Below are the density of states near the Fermi level and surface energy of 10 films that contain silicon. All values were calculated with PBEsol in the unnamed plane-wave code.

| crystal | crystal structure | film | DOS within 0.2 eV of the Fermi level (states/eV per atom) | surface energy (J/m²) |
|---|---|---|---|---|
| Ni3Pd2PtSi3(010) | Amm2 | 15.7 Å | 0.297 | 2.0 |
| ScCuSi(10-10) | P-62m | 11.0 Å | 0.318 | 2.0 |
| CoRuSi4(110) | C2/m | 10.7 Å | 0.410 | 2.0 |
| NiPtSi2(010) | Pmc2_1 | 17.3 Å | 0.426 | 2.3 |
| TiSiGe(110) | F222 | 6.3 Å | 0.488 | 1.9 |
| HfTa2Si6(001) | C222 | 13.3 Å | 0.503 | 2.6 |
| CoSi2(110) | fluorite | 9.4 Å | 0.550 | 2.0 |
| PtSi(010) | Pnma | 3.6 Å | 0.629 | 1.4 |
| ZrNi2Si2(100) | I4/mmm | 9.3 Å | 0.723 | 2.5 |
| CaCo2Si2(100) | I4/mmm | 5.8 Å | 0.814 | 2.0 |

Comparing the density of states near the Fermi level with the surface energy across the table reveals no clear pattern. The highest density of states near the Fermi level belongs to CaCo2Si2(100), at 0.814 states/eV per atom, while Ni3Pd2PtSi3(010) has the lowest, at 0.297 states/eV per atom.